**Point defects in crystals that contain tin: calculated outward shift of the neighbours and density of states near the Fermi level**

Using VASP with LDA, outward shift of the neighbours and density of states near the Fermi level were calculated for 12 point defects in crystals that contain tin. The table gives the results.

```
crystal,crystal structure,defect,mean outward shift of neighbours (Å),DOS within 0.4 eV of the Fermi level (states/eV per atom)
SiSn,P3m1,"Sn vacancy (next to 4 Sn), cell of 23 atoms",-0.555,0.31
Ge3Sn,P3m1,"Ge vacancy (next to 1 Ge and 3 Sn), cell of 35 atoms",-0.458,0.20
Ta3SnS6,P6_3/mcm,"Ta-on-Sn antisite, cell of 40 atoms",-0.372,0.29
Ge2Sn,P3m1,"Ge-on-Sn antisite (site 2 of 2), cell of 24 atoms",-0.118,0.09
Mg2Sn,P-62m,"Mg vacancy (next to 8 Mg and 4 Sn), cell of 35 atoms",-0.052,0.42
SiGe2Sn,R3m,"Ge-on-Si antisite (site 1 of 2), cell of 32 atoms",0.035,0.09
Ti4ZnSnN2,P-6m2,"N vacancy, cell of 31 atoms",0.037,0.62
CuSn,NiAs type,"Sn vacancy, cell of 31 atoms",0.049,0.33
Li7Sn2,Cmmm,"Li-on-Sn antisite (next to 13 Li and 1 Sn), cell of 36 atoms",0.071,0.22
Si3GeSnC3,P3m1,"Si vacancy (next to 4 C), cell of 31 atoms",0.213,0.16
CuSnO2,Pm,"Sn vacancy (site 2 of 3), cell of 23 atoms",0.237,0.31
SrAg2Sn2,I4/mmm,"Sr-on-Sn antisite, cell of 25 atoms",0.362,0.35
```

Averaged over the 4 crystals that contain germanium, the density of states near the Fermi level is 0.14 states/eV per atom, against 0.36 states/eV per atom for the rest. The density of states near the Fermi level and the outward shift of the neighbours do not follow each other in any clear way here.